Table of change in volume per atom and distance to the site's neighbours for point defects in crystals that contain palladium

The table lists the change in volume per atom and distance to the site's neighbours of 6 point defects in crystals that contain palladium, calculated with PBE in Quantum ESPRESSO.

| crystal | crystal structure | defect | change in volume (%) | mean distance to neighbours (Å) |
|---|---|---|---|---|
| PdPt3 | Cu3Au type | 25% Cd | 1.47 | 2.83 |
| PdSe2 | Pa-3 | 12.5% Cl | -0.39 | 2.72 |
| HgPd | P4/mmm | Ga-doped, cell of 32 atoms | -0.86 | 2.87 |
| PdS | P4_2/m | Se-doped, cell of 32 atoms | 0.92 | 2.45 |
| TiPdGe | P-62m | Si-doped, cell of 27 atoms | -0.52 | 2.62 |
| Pd | fcc | 12.5% Ag | 1.56 | 2.81 |

Values of distance to the site's neighbours range from 2.45 Å for Se-doped PdS to 2.87 Å for Ga-doped HgPd. Knowing the distance to the site's neighbours of a crystal here says little about its change in volume per atom.